# Calculated maximum shift of a host atom and defect formation energy of hydrogen interstitials

Calculations with PET-OMAD-S in UPET provide the maximum shift of a host atom and defect formation energy of 6 hydrogen interstitials, which are set out in the table below.

| crystal | crystal structure | defect | max. shift of a host atom (Å) | defect formation energy (eV) |
|---|---|---|---|---|
| MgZnCdO3 | Cm | H interstitial, cell of 37 atoms | 0.3 | 0.476 |
| Nb2CN | P3m1 | H interstitial, cell of 37 atoms | 0.2 | −0.181 |
| CaZnBiF | P4/nmm | H interstitial, cell of 33 atoms | 1.2 | 0.610 |
| SiGe5Sn6 | Cm | H interstitial, cell of 25 atoms | 0.6 | 0.832 |
| Hf2TiC3 | I4/mmm | H interstitial, cell of 31 atoms | 0.1 | 0.261 |
| Nb | bcc | H interstitial, cell of 33 atoms | 0.1 | −0.389 |

The maximum shift of a host atom and the defect formation energy broadly move together in this set, so that crystals with a larger maximum shift of a host atom mostly show a higher defect formation energy as well. The H interstitial in Nb2CN runs against this tendency: its maximum shift of a host atom of 0.2 Å is larger than that of the H interstitial in Hf2TiC3 (0.1 Å), yet its defect formation energy, −0.181 eV, is lower than the 0.261 eV found for the H interstitial in Hf2TiC3. All defects are treated as neutral, with their energies given for the exchange of atoms with the pure elements.